# Crystals of space group F-43m, calculated mean nearest-neighbour distance and density

For 12 crystals of space group F-43m, mean nearest-neighbour distance and density were calculated with r2SCAN using the unnamed code. The results are tabulated below. The mean atomic mass column follows directly from each formula and was not calculated.

<table>
<tr><th>crystal</th><th>mean nearest-neighbour distance (Å)</th><th>mean atomic mass (u)</th><th>density (g/cm³)</th></tr>
<tr><td>CaYMg4</td><td>3.22</td><td>37.70</td><td>2.32</td></tr>
<tr><td>HfTiO4</td><td>1.83</td><td>48.39</td><td>2.98</td></tr>
<tr><td>SiGe6O8</td><td>1.82</td><td>39.46</td><td>4.08</td></tr>
<tr><td>Na4WMoO8</td><td>1.95</td><td>35.70</td><td>4.44</td></tr>
<tr><td>Ga2SbP</td><td>2.45</td><td>73.05</td><td>4.96</td></tr>
<tr><td>SiSn6O8</td><td>1.94</td><td>57.89</td><td>5.19</td></tr>
<tr><td>BaSrZrTiO6</td><td>2.16</td><td>46.00</td><td>5.70</td></tr>
<tr><td>BaNaSnBiO6</td><td>2.22</td><td>58.40</td><td>6.89</td></tr>
<tr><td>LiCoNiGe</td><td>2.41</td><td>49.30</td><td>7.57</td></tr>
<tr><td>SiPb6O8</td><td>2.00</td><td>93.29</td><td>7.71</td></tr>
<tr><td>Ta4AlTe4Se4</td><td>2.56</td><td>121.31</td><td>7.93</td></tr>
<tr><td>TiCu4Ru</td><td>2.50</td><td>67.19</td><td>8.95</td></tr>
</table>

Of the crystals listed, TiCu4Ru has the highest density (8.95 g/cm³) and CaYMg4 the lowest density (2.32 g/cm³). Where the density is higher, the mean atomic mass is mostly higher as well. The trend does not hold for LiCoNiGe and Ga2SbP. With 7.57 g/cm³ against 4.96 g/cm³, the density of LiCoNiGe is higher, while its mean atomic mass, 49.30 u against 73.05 u, is lower. Ga2SbP has heavier atoms than LiCoNiGe, yet its volume per atom of 24.4 Å³, against 10.8 Å³, outweighs this and makes it the less dense crystal. A further deviation concerns Na4WMoO8 and HfTiO4. Although Na4WMoO8 has the higher density (4.44 g/cm³, compared with 2.98 g/cm³ for HfTiO4), its mean atomic mass is lower, at 35.70 u compared with 48.39 u for HfTiO4. HfTiO4 is less dense than Na4WMoO8 because its volume per atom, 27.0 Å³, exceeds that of Na4WMoO8, 13.4 Å³, by enough to offset its heavier atoms.